## Calculated outward shift of the neighbours, maximum shift of a host atom and defect formation energy for gallium vacancies

The table lists 7 gallium vacancies with their outward shift of the neighbours, maximum shift of a host atom and defect formation energy. Every value comes from my PBE calculations in VASP 6.6.1.

| crystal | crystal structure | defect | mean outward shift of neighbours (Å) | max. shift of a host atom (Å) | defect formation energy (eV) |
|---|---|---|---|---|---|
| Ga3BiP2 | I-4m2 | Ga vacancy (next to 2 Bi and 2 P), cell of 29 atoms | -0.3 | 0.5 | 0.8 |
| Nb2GaC | P6_3/mmc | Ga vacancy, cell of 31 atoms | 0.0 | 0.1 | 2.6 |
| Al2Ga2BP5 | R3m | Ga vacancy (site 1 of 2), cell of 29 atoms | -0.2 | 0.3 | 3.9 |
| Ga5InP6 | Cm | Ga vacancy (site 4 of 5), cell of 23 atoms | -0.2 | 0.4 | 4.0 |
| GaAlP2 | P-4m2 | Ga vacancy (site 2 of 2), cell of 23 atoms | 0.0 | 0.1 | 4.4 |
| Ga4InN5 | R3m | Ga vacancy (site 4 of 4), cell of 29 atoms | 0.3 | 0.3 | 6.7 |
| Al2Ga3InN6 | P3m1 | Ga vacancy (site 2 of 3), cell of 35 atoms | 0.2 | 0.3 | 6.8 |

The spread in outward shift of the neighbours is set by the Ga vacancy in Ga4InN5, at 0.3 Å, and the Ga vacancy in Ga3BiP2, at -0.3 Å. There is a loose tendency for crystals with a higher defect formation energy to have a larger outward shift of the neighbours too. Compare the Ga vacancy in Ga5InP6 with the Ga vacancy in Nb2GaC. The defect formation energy of the Ga vacancy in Ga5InP6 is 4.0 eV, that of the Ga vacancy in Nb2GaC 2.6 eV, but the outward shift of the neighbours of the Ga vacancy in Ga5InP6, -0.2 Å, is smaller than that of the Ga vacancy in Nb2GaC, 0.0 Å. All defects here are neutral. I computed their energies with atoms exchanged with the pure elements.